# Longitudinal speed of sound and bulk modulus of crystals that contain magnesium

The following table gives calculated longitudinal speed of sound and bulk modulus for 17 crystals that contain magnesium. The calculations used PBEsol and were carried out in the unnamed code. Keep in mind that these calculations say nothing about whether every crystal listed can actually be made. Some are known only on paper.

```
crystal	longitudinal speed of sound (km/s)	bulk modulus (GPa)
MgSnO3 (R32)	6.857	157.3
MgHf2ZnO6 (R3)	5.559	161.2
Mg2CdHg3S6 (Cm)	3.860	59.2
Mg2TiGeO6 (C2/m)	7.714	174.0
Mg2Ni3N (R-3m)	6.138	143.5
Mg2ZnHgTe3S (Cm)	3.547	44.2
MgZr2As3Cl (P4/mmm)	5.317	86.0
MgGaInSe4 (R3m)	3.657	44.6
BaMgAl3 (I-4m2)	5.401	48.5
Mg2Ge2AsP3 (C2)	5.579	65.2
RbMgF3 (cubic perovskite)	5.668	71.8
LaMg2TaO6 (C2/m)	5.753	134.2
LaMg2 (cubic Laves)	4.049	37.7
Ca2Mg4Te5S (C2/m)	4.398	48.8
MgScGe (P6_3/mmc)	5.772	75.0
MgZrTa2O8 (P2)	5.970	165.7
Mg2Sc6N (Fm-3m)	6.367	65.2
```

Of the crystals listed, Mg2TiGeO6 has the highest bulk modulus (174.0 GPa) and LaMg2 has the lowest bulk modulus (37.7 GPa). The table shows a positive tendency between longitudinal speed of sound and bulk modulus. A higher longitudinal speed of sound mostly comes with a higher bulk modulus. When Mg2Sc6N and MgHf2ZnO6 are compared, the tendency is reversed: Mg2Sc6N has the higher longitudinal speed of sound, 6.367 km/s against 5.559 km/s, yet its bulk modulus is lower, 65.2 GPa against 161.2 GPa. Splitting the table by whether the crystals contain oxygen gives a mean bulk modulus of 158.5 GPa for those 5 crystals and 65.8 GPa for the rest. With almost equal longitudinal speed of sound, 5.753 km/s for LaMg2TaO6 and 5.772 km/s for MgScGe, the two crystals still differ clearly in bulk modulus, at 134.2 GPa and 75.0 GPa.